Distance to the site's neighbours, density of states near the Fermi level and change in volume per atom in a set of point defects in crystals that contain osmium

The table below gives the distance to the site's neighbours, density of states near the Fermi level and change in volume per atom of 10 point defects in crystals that contain osmium. I calculated all values with r2SCAN in the unnamed code.

| crystal | crystal structure | defect | mean distance to neighbours (Å) | DOS within 0.4 eV of the Fermi level (states/eV per atom) | change in volume (%) |
|---|---|---|---|---|---|
| LiOsO3 | R-3c | In-doped, cell of 40 atoms | 2.0308 | 0.52 | 2.633 |
| CsOs2O6 | Fd-3m | Cl-doped, cell of 36 atoms | 2.4381 | 0.52 | 2.446 |
| Al13Os4 | C2/m | 7.69% Sn | 2.9095 | 0.17 | 2.414 |
| Os | hcp | 6.25% Ag, +1.5% biaxial strain in the (0001) plane | 2.7696 | 0.71 | 0.664 |
| ThOs2Si2 | I4/mmm | Au-doped, cell of 25 atoms | 2.5371 | 0.39 | 0.592 |
| LaOs4As12 | Im-3 | Zn-doped, cell of 34 atoms | 2.6335 | 0.26 | 0.468 |
| ZrOs2 | P6_3/mmc | Sc-doped, cell of 36 atoms | 3.0834 | 0.86 | -0.099 |
| HfOs2 | P6_3/mmc | Ta-doped, cell of 36 atoms | 3.0533 | 0.82 | -0.393 |
| ScOs2 | P6_3/mmc | Ti-doped, cell of 36 atoms | 3.0526 | 0.86 | -0.457 |
| Ba2AlOsO6 | Fm-3m | K-doped, cell of 30 atoms | 2.7875 | 0.20 | -1.545 |

The table shows a general trend of smaller changes in volume per atom in crystals with larger distances to the site's neighbours. Compared with Zn-doped LaOs4As12, Al13Os4 with 7.69% Sn has a larger distance to the site's neighbours, 2.9095 Å against 2.6335 Å. Its change in volume per atom, however, is larger: 2.414 % for Al13Os4 with 7.69% Sn and 0.468 % for Zn-doped LaOs4As12. The change in volume per atom is largest for In-doped LiOsO3 and smallest for K-doped Ba2AlOsO6, with values of 2.633 % and -1.545 %.